### Overview of density, band gap and lattice parameter a in crystals of space group Imm2 that contain phosphorus

The table lists the density, band gap and lattice parameter a of 7 crystals of space group Imm2 that contain phosphorus, calculated with TPSS in VASP.

```
crystal   density (g/cm³)  band gap (eV)  a (Å)
Al3AsP2              2.80           1.54  3.934
Al3As2P              3.24           1.51  3.984
Ga3As2P              4.83           0.86  3.984
Al3SbP2              3.14           0.76  4.042
Al3P2N               2.61           0.43  3.609
In3SbAsP             5.22           0.00  4.421
In3As2P              5.14           0.00  4.307
```

The lattice parameter a ranges from 3.609 Å for Al3P2N to 4.421 Å for In3SbAsP. Crystals with a higher density tend to have a larger lattice parameter a as well, though not without exception. Ga3As2P is an exception to this: its density is higher than that of Al3SbP2 (4.83 g/cm³ against 3.14 g/cm³), yet its lattice parameter a is smaller (3.984 Å against 4.042 Å). A mean lattice parameter a of 3.892 Å is found for the 4 crystals that contain aluminium. The other crystals average 4.237 Å.